The table lists 12 films that contain magnesium together with their mean nearest-neighbour distance and surface energy, calculated with SevenNet-0 in SevenNet.

```json
[
  {"crystal": "MgZnO2(010)", "crystal structure": "C2/m", "film": "7.5 Å", "mean nearest-neighbour distance (Å)": 2.06, "surface energy (J/m²)": 1.79},
  {"crystal": "MgF2(001)", "crystal structure": "rutile", "film": "10.8 Å", "mean nearest-neighbour distance (Å)": 1.95, "surface energy (J/m²)": 0.99},
  {"crystal": "MgAl5(010)", "crystal structure": "C2/m", "film": "7.3 Å", "mean nearest-neighbour distance (Å)": 2.77, "surface energy (J/m²)": 0.68},
  {"crystal": "YMg(110)", "crystal structure": "CsCl type", "film": "10.8 Å", "mean nearest-neighbour distance (Å)": 3.26, "surface energy (J/m²)": 0.62},
  {"crystal": "Mg2Sn(110)", "crystal structure": "antifluorite", "film": "11.9 Å", "mean nearest-neighbour distance (Å)": 2.93, "surface energy (J/m²)": 0.59},
  {"crystal": "MgSnAs2(110)", "crystal structure": "I-42d", "film": "10.8 Å", "mean nearest-neighbour distance (Å)": 2.62, "surface energy (J/m²)": 0.48},
  {"crystal": "Mg2Ag(001)", "crystal structure": "I4/mmm", "film": "15.1 Å", "mean nearest-neighbour distance (Å)": 2.88, "surface energy (J/m²)": 0.46},
  {"crystal": "MgCdSe2(11-20)", "crystal structure": "R-3m", "film": "7.9 Å", "mean nearest-neighbour distance (Å)": 2.62, "surface energy (J/m²)": 0.43},
  {"crystal": "BaMg2Pb2(100)", "crystal structure": "P4/nmm", "film": "4.9 Å", "mean nearest-neighbour distance (Å)": 3.11, "surface energy (J/m²)": 0.40},
  {"crystal": "MgZnSeS(11-20)", "crystal structure": "P3m1", "film": "4.0 Å", "mean nearest-neighbour distance (Å)": 2.37, "surface energy (J/m²)": 0.34},
  {"crystal": "MgHgTeSe(11-20)", "crystal structure": "R3m", "film": "8.9 Å", "mean nearest-neighbour distance (Å)": 2.67, "surface energy (J/m²)": 0.20},
  {"crystal": "Mg2Cd3Te5(11-20)", "crystal structure": "R3m", "film": "4.6 Å", "mean nearest-neighbour distance (Å)": 2.77, "surface energy (J/m²)": 0.17}
]
```

No systematic dependence of the surface energy on the mean nearest-neighbour distance can be discerned among the crystals listed. With respect to the surface energy, the extremes are MgZnO2(010) at 1.79 J/m² and Mg2Cd3Te5(11-20) at 0.17 J/m².